We calculated the surface energy and band gap of 10 films with (11-20) faces that contain arsenic. The method was PBEsol, and the program was Quantum ESPRESSO. The results fill the table below.

<table>
<tr><th>crystal</th><th>crystal structure</th><th>film</th><th>surface energy (J/m²)</th><th>band gap (eV)</th></tr>
<tr><td>ZnGeAsP(11-20)</td><td>R3m</td><td>5.9 Å</td><td>0.8</td><td>0.000</td></tr>
<tr><td>GaInBAs3(11-20)</td><td>P3m1</td><td>7.8 Å</td><td>0.3</td><td>0.705</td></tr>
<tr><td>GaTlAsP(11-20)</td><td>R3m</td><td>4.1 Å</td><td>0.4</td><td>1.169</td></tr>
<tr><td>AlInAs2(11-20)</td><td>R3m</td><td>8.3 Å</td><td>0.6</td><td>1.085</td></tr>
<tr><td>AlGa2SbAs2(11-20)</td><td>P3m1</td><td>4.1 Å</td><td>0.5</td><td>1.492</td></tr>
<tr><td>Al2SbAs(11-20)</td><td>P3m1</td><td>6.3 Å</td><td>0.6</td><td>0.520</td></tr>
<tr><td>B5Sb2AsP2(11-20)</td><td>R3m</td><td>5.2 Å</td><td>1.4</td><td>0.000</td></tr>
<tr><td>CdGeAsP(11-20)</td><td>R3m</td><td>4.1 Å</td><td>0.4</td><td>1.146</td></tr>
<tr><td>Ga5As4P(11-20)</td><td>R3m</td><td>6.0 Å</td><td>0.8</td><td>0.184</td></tr>
<tr><td>Al2B3As5(11-20)</td><td>R3m</td><td>3.6 Å</td><td>0.6</td><td>1.476</td></tr>
</table>

B5Sb2AsP2(11-20) has the highest surface energy in the table, at 1.4 J/m². GaInBAs3(11-20) has the lowest, at 0.3 J/m². In most cases, the crystal with the higher surface energy has the smaller band gap.

Not every crystal fits. Al2B3As5(11-20) has a higher surface energy than GaInBAs3(11-20), 0.6 J/m² against 0.3 J/m². Yet its band gap is larger, 1.476 eV against 0.705 eV. On average, the surface energy is 0.8 J/m² for the 3 crystals that contain antimony, and 0.6 J/m² for the others.